I calculated the effective electron mass and density of 15 crystals that contain tellurium with r2SCAN+rVV10 in the unnamed code, and the table below lists the results. A caveat: calculations of this kind don't show which of these crystals can be made, and a few exist only in theory.

| crystal | electron mass (mₑ) | density (g/cm³) |
|---|---|---|
| GeBiSbTe4 (R-3m) | 0.13 | 6.8 |
| SiSbTe3 (R-3) | 0.14 | 5.5 |
| Pb3TeS2 (I4/mmm) | 0.18 | 7.7 |
| K5AgTe3 (P-62m) | 0.27 | 3.0 |
| Ge4TeSe2S (Pm) | 0.29 | 5.2 |
| Y2Bi2Te3S3 (Pm) | 0.42 | 5.9 |
| W2Te3Se (P-6m2) | 0.43 | 9.4 |
| W2Te3Se (P-3m1) | 0.50 | 9.4 |
| W2Te3S (Cm) | 0.50 | 9.0 |
| Sc2TeSe2 (R3m) | 0.51 | 4.8 |
| Mo4Te5S3 (Cm) | 0.61 | 6.7 |
| K3NaTeSeO8 (P3m1) | 0.65 | 3.5 |
| Mo2TeSeS2 (P3m1) | 0.67 | 6.3 |
| W3Te2S4 (P1) | 0.69 | 8.2 |
| CuPb2TeO6 (I4/m) | 1.45 | 9.1 |

The 4 crystals that contain tungsten have a mean density of 9.0 g/cm³, the others one of 5.9 g/cm³. In these crystals the effective electron mass and the density look unrelated.